# Calculated volume per atom and density of crystals of space group Pm

The table lists volume per atom and density for 12 crystals of space group Pm, calculated with SevenNet-l3i5 in SevenNet. Mean atomic masses are fixed by the formulas and need no calculation.

```
crystal,volume per atom (Å³),density (g/cm³),mean atomic mass (u)
ScAlGa2N4,12.145,4.57,33.43
Al3GaPN3,12.761,3.64,27.96
TaV3B4,9.721,8.05,47.13
Pd5Pt3Si8,15.273,9.12,83.88
Ta2W3C2N3,10.672,15.24,97.95
Ti4Ni4PtSiGe2,14.026,7.84,66.22
Ba3SrZr4O12,15.145,5.79,52.82
Si6GeC,18.088,2.90,31.64
MnW3B8,9.022,10.63,57.74
Ga4PN3,13.505,5.41,43.99
Ni8Si7Ge,12.345,6.21,46.17
Al4PN3,12.518,3.00,22.62
```

The density is highest for Ta2W3C2N3, at 15.24 g/cm³, and lowest for Si6GeC, at 2.90 g/cm³. Crystals with a higher mean atomic mass mostly have a higher density as well. Pd5Pt3Si8 and MnW3B8 break the pattern. The mean atomic mass of Pd5Pt3Si8 is higher (83.88 u against 57.74 u), but its density is lower (9.12 g/cm³ against 10.63 g/cm³). Pd5Pt3Si8 is less dense than MnW3B8 despite heavier atoms, because its atoms take up more room: 15.273 Å³ per atom against 9.022 Å³. Density is the mean atomic mass divided by the volume per atom, so the extra room outweighs the extra mass.